**Computed Young's modulus and transverse speed of sound across crystals of space group P-3m1 that contain sulfur**

For this screening we calculated the Young's modulus and transverse speed of sound of 12 crystals of space group P-3m1 that contain sulfur using PBEsol as implemented in GPAW, and the results are collected in the table. Unlike the other columns, the mean atomic mass is taken straight from the formula.

| crystal | Young's modulus (GPa) | transverse speed of sound (km/s) | mean atomic mass (u) |
|---|---|---|---|
| NaCrS2 | 97.0 | 3.4 | 34.8 |
| Mg2SnS3 | 101.3 | 3.3 | 43.9 |
| Ge3SeS2 | 124.8 | 3.2 | 60.2 |
| Sn6SeS5 | 83.4 | 2.5 | 79.3 |
| CaAg2S2 | 79.1 | 2.4 | 64.0 |
| Ba2SnS3 | 65.9 | 2.4 | 81.6 |
| SnPb2S3 | 83.8 | 2.2 | 104.9 |
| Pb6SeS5 | 81.7 | 2.0 | 123.5 |
| Pb3SeS2 | 81.3 | 2.0 | 127.4 |
| SnPb2Te2S | 73.9 | 2.0 | 136.7 |
| Ag2PbS2 | 59.2 | 1.7 | 97.4 |
| ZnPb2Te2S | 49.6 | 1.5 | 127.8 |

Sorting the table by Young's modulus shows that the transverse speed of sound mostly increases along with it, in the sense that a higher Young's modulus tends to go with a higher transverse speed of sound. Compare Pb6SeS5 with Ba2SnS3: the Young's modulus is higher for Pb6SeS5 (81.7 GPa against 65.9 GPa), while the transverse speed of sound is lower (2.0 km/s against 2.4 km/s). The same happens with Ge3SeS2 and NaCrS2. Although Ge3SeS2 has the higher Young's modulus of the two (124.8 GPa versus 97.0 GPa), its transverse speed of sound is lower, with 3.2 km/s for Ge3SeS2 against 3.4 km/s for NaCrS2. Of all the crystals, 6 contain lead. Their mean Young's modulus is 71.6 GPa, against 91.9 GPa for the remaining ones. The Young's modulus spans from 49.6 GPa for ZnPb2Te2S up to 124.8 GPa for Ge3SeS2.